## A comparison of distance to the site's neighbours and change in volume per atom in point defects in crystals that contain carbon

The table below lists the distance to the site's neighbours and change in volume per atom of 10 point defects in crystals that contain carbon, calculated with PET-MAD-S 1.6 in UPET.

```
crystal     crystal structure                      defect  mean distance to neighbours (Å)  change in volume (%)
Ge5C                    I-4m2  Al-doped, cell of 30 atoms                             2.50                 3.993
SiGe2C                   Pmm2  Al-doped, cell of 32 atoms                             2.43                 4.790
NbW2C2N                  P3m1   S-doped, cell of 24 atoms                             2.34                 3.322
HfTiC2                   R-3m  Mg-doped, cell of 28 atoms                             2.31                 1.072
Ti2CN                  P4/mmm  Zr-doped, cell of 32 atoms                             2.22                 1.920
TiC                 rock salt  Ta-doped, cell of 32 atoms                             2.19                 0.539
WMo6C7                  P-6m2                     16.7% V                             2.16                -1.505
Ta3NbSi4C8               P3m1                    8.33% Sb                             2.14                 1.688
W2Si3C5                  P3m1                       20% N                             2.03                -1.942
B13C2                    R-3m   P-doped, cell of 30 atoms                             1.73                 0.570
```

The largest change in volume per atom in the table belongs to Al-doped SiGe2C, with 4.790 %. At the other end of the range lies W2Si3C5 with 20% N, with -1.942 %. On the whole, a larger change in volume per atom is accompanied by a larger distance to the site's neighbours.

Ta3NbSi4C8 with 8.33% Sb and Ta-doped TiC go against this tendency. Ta3NbSi4C8 with 8.33% Sb has the larger change in volume per atom of the two (1.688 % against 0.539 %). Yet its distance to the site's neighbours is smaller: 2.14 Å against 2.19 Å. Of the crystals in the table, 3 contain tungsten. Their change in volume per atom averages -0.042 %, against 2.082 % for the others.